We use SIESTA 5.4.2 with PBE to calculate the minimum direct gap, formation energy and density of 9 crystals that contain aluminium. The table shows the results.

| crystal | minimum direct gap (eV) | formation energy (eV/atom) | density (g/cm³) |
|---|---|---|---|
| ScAlN2 (P4/mmm) | 0.72 | -1.6088 | 4.1 |
| SrTiAl2O6 (P4/mmm) | 0.81 | -2.6986 | 4.7 |
| AlGa2P3 (Cm) | 1.45 | -0.4841 | 3.4 |
| Al4As3P (Amm2) | 1.52 | -0.5303 | 3.3 |
| Al2GaAsP2 (Imm2) | 1.64 | -0.5282 | 3.3 |
| ScAl2InN4 (I-4m2) | 1.87 | -1.0309 | 5.3 |
| SrHfAl2O6 (P4/mmm) | 2.71 | -2.9790 | 6.7 |
| AlBN2 (R3m) | 3.98 | -1.1127 | 3.3 |
| LuScAl2O6 (R3) | 4.81 | -3.2501 | 6.0 |

The density and the formation energy mostly move in opposite directions: a higher density usually comes with a lower formation energy. AlGa2P3 does not follow this trend. Its density is higher than that of Al4As3P (3.4 g/cm³ against 3.3 g/cm³), but its formation energy is higher (-0.4841 eV/atom against -0.5303 eV/atom). The 3 crystals that contain oxygen have a mean density of 5.8 g/cm³, while the others average 3.8 g/cm³.

Calculations of this kind do not show whether all of these crystals can be made, and some of them exist only on paper.